The table below lists the volume per atom, Fermi velocity and density of states near the Fermi level of 11 crystals that contain tantalum. All values were calculated with rSCAN in VASP 6.6.1.

```
crystal   structure  volume per atom (Å³)  mean Fermi velocity (×10⁵ m/s)  DOS within 0.2 eV of the Fermi level (states/eV per atom)
TaV           P-3m1                  16.2                           2.503                                                       1.45
TaCo3    Cu3Au type                  11.7                           2.920                                                       0.73
TiTa          P-3m1                  17.8                           3.065                                                       1.33
HfTa          P-3m1                  20.1                           3.171                                                       1.39
TiTa           Cmmm                  17.5                           3.637                                                       1.69
TaNb      CsCl type                  18.1                           5.498                                                       1.43
TaCrC2       P4/mmm                  10.3                           5.926                                                       0.21
TiTaC2         R-3m                  10.6                           7.065                                                       0.29
TaNbMo2      P4/mmm                  16.6                           7.425                                                       0.59
TaNbC2       P4/mmm                  11.2                           8.856                                                       0.32
TaC       rock salt                  11.1                          10.022                                                       0.30
```

Of the crystals in the table, HfTa has the largest volume per atom, 20.1 Å³, and TaCrC2 has the smallest, 10.3 Å³. In most cases, a crystal whose density of states near the Fermi level is higher also has a volume per atom that is larger. Not every crystal fits this picture. For TaV the density of states near the Fermi level is 1.45 states/eV per atom, which is higher than the 1.33 states/eV per atom of TiTa (P-3m1), but for TiTa (P-3m1) the volume per atom is 17.8 Å³, and that of TaV, 16.2 Å³, is smaller. One more exception can be observed. Here TiTa (Cmmm) shows a higher density of states near the Fermi level than HfTa, with 1.69 states/eV per atom against 1.39 states/eV per atom, while the volume per atom of TiTa (Cmmm) (17.5 Å³) is smaller than that of HfTa (20.1 Å³). It is useful to divide the table into two groups. For the 4 crystals that contain carbon, the mean volume per atom is 10.8 Å³. For the other crystals it is 16.9 Å³.